### Calculated maximum atomic spin moment, band gap and mean nearest-neighbour distance of films that contain oxygen

The maximum atomic spin moment, band gap and mean nearest-neighbour distance of 7 films that contain oxygen were calculated with r2SCAN+rVV10 in the unnamed code, and the results are collected in the following table.

| crystal | crystal structure | film | max. spin moment of an atom (μB) | band gap (eV) | mean nearest-neighbour distance (Å) |
|---|---|---|---|---|---|
| Ru3W3S2O10(100) | – | 10 Å, S at the surface | 0.55 | 0.0 | 1.9690 |
| InMoO4(010) | Cmmm | 10.2 Å | 0.67 | 0.0 | 1.9840 |
| NiAsO4(100) | I4_1md | 9.3 Å | 1.26 | 0.0 | 1.8037 |
| Ru3W3Se2O10(100) | – | 10 Å, Se at the surface | 0.54 | 0.0 | 1.9856 |
| Sr2FeO3(001) | Immm | 12.4 Å | 3.35 | 0.0 | 2.1576 |
| NbNiO4(001) | P2/c | 9.9 Å | 0.85 | 0.6 | 1.8579 |
| MgVO3(010) | Cmcm | 5.1 Å | 0.76 | 1.7 | 1.8137 |

The maximum atomic spin moment is largest for Sr2FeO3(001), at 3.35 μB, and smallest for Ru3W3Se2O10(100), at 0.54 μB. No clear connection between the mean nearest-neighbour distance and the maximum atomic spin moment can be read from these values.